The table lists 7 point defects in crystals that contain niobium with their density of states near the Fermi level and defect formation energy. We calculate all values with PBEsol in GPAW.

```
crystal   crystal structure                                                                    defect  DOS within 0.4 eV of the Fermi level (states/eV per atom)  defect formation energy (eV)
TaNbCo4               F-43m                                              Nb vacancy, cell of 23 atoms                                                      1.426                          2.79
NbCu2           cubic Laves                                       Nb-on-Cu antisite, cell of 24 atoms                                                      1.073                         -0.71
Nb2Al              P6_3/mmc                        Al-on-Nb antisite (11-fold site), cell of 36 atoms                                                      0.687                          0.54
TaNbMoP3               P3m1  C interstitial, +1% biaxial strain in the (0001) plane, cell of 25 atoms                                                      0.403                          3.38
TaNbAl6                C2/m         Ta-on-Al antisite (next to 8 Al, 2 Nb and 2 Ta), cell of 24 atoms                                                      0.293                          1.27
Nb2MoN3               P-6m2                                       Nb-on-Mo antisite, cell of 24 atoms                                                      0.242                         -2.13
Ta2Nb3N5              P-6m2                                          B interstitial, cell of 41 atoms                                                      0.173                          4.84
```

At the top of the defect formation energy scale stands the B interstitial in Ta2Nb3N5, with 4.84 eV. At the bottom stands the Nb-on-Mo antisite in Nb2MoN3, with -2.13 eV. In this table the defect formation energy and the density of states near the Fermi level show no clear relation.

Here the defects are neutral. We give their energies for atoms exchanged with the pure elements.